Calculated Drude plasma energy and mean nearest-neighbour distance of crystals of two elements

For 9 crystals of two elements, we calculated Drude plasma energy and mean nearest-neighbour distance with vdW-DF-cx, using VASP. The results are given in the following table.

```
crystal  structure  Drude plasma energy (eV)  mean nearest-neighbour distance (Å)
VB2         P6/mmm                       6.0                                 1.92
NbMo     CsCl type                       8.4                                 2.78
AlB2        P6/mmm                       9.0                                 1.95
HfB2        P6/mmm                       4.7                                 2.04
ZrB2        P6/mmm                       4.4                                 2.06
AlRh     CsCl type                       4.9                                 2.58
TiAl        P4/mmm                       4.9                                 2.80
AlNi     CsCl type                       7.3                                 2.49
AlRu     CsCl type                       7.8                                 2.58
```

For these crystals, knowing the Drude plasma energy says little about the mean nearest-neighbour distance. The highest Drude plasma energy in the table belongs to AlB2, at 9.0 eV, and the lowest to ZrB2, at 4.4 eV.